The table lists formation energy and mean nearest-neighbour distance for 12 crystals that contain silicon, calculated with WC in Quantum ESPRESSO 7.5. The atomic mass column needs no calculation. Each value derives from the formula.

\begin{tabular}{lrrrr}
\hline
crystal & structure & formation energy (eV/atom) & mean atomic mass (u) & mean nearest-neighbour distance (Å) \\
\hline
SiO2 & P3\_121 & -2.840 & 20.0 & 1.62 \\
RuSi & P2\_13 & -0.681 & 64.6 & 2.38 \\
TaSi2 & P6\_222 & -0.541 & 79.0 & 2.57 \\
SrSi2 & P4\_132 & -0.416 & 47.9 & 2.67 \\
WSi2 & I4/mmm & -0.409 & 80.0 & 2.60 \\
WSi2 & P6\_222 & -0.341 & 80.0 & 2.57 \\
CdSiAs2 & I-42d & -0.091 & 72.6 & 2.44 \\
Si3Ge & P3m1 & 0.016 & 39.2 & 2.37 \\
SiGe & P-6m2 & 0.025 & 50.4 & 2.40 \\
Si5Sn & P3m1 & 0.096 & 43.2 & 2.39 \\
Si3Sn & P3m1 & 0.138 & 50.7 & 2.41 \\
WSi2 & fluorite & 0.483 & 80.0 & 2.53 \\
\hline
\end{tabular}

Crystals with a larger mean nearest-neighbour distance tend to have a higher mean atomic mass as well. Exceptions exist, among them SrSi2 and CdSiAs2. The mean nearest-neighbour distance of SrSi2 is larger (2.67 Å versus 2.44 Å), while its mean atomic mass is lower (47.9 u versus 72.6 u). The mean nearest-neighbour distance is largest for SrSi2, at 2.67 Å, and smallest for SiO2, at 1.62 Å. Compare RuSi and Si3Ge. Their mean nearest-neighbour distances nearly match at 2.38 Å and 2.37 Å, while their mean atomic masses stand clearly apart at 64.6 u and 39.2 u.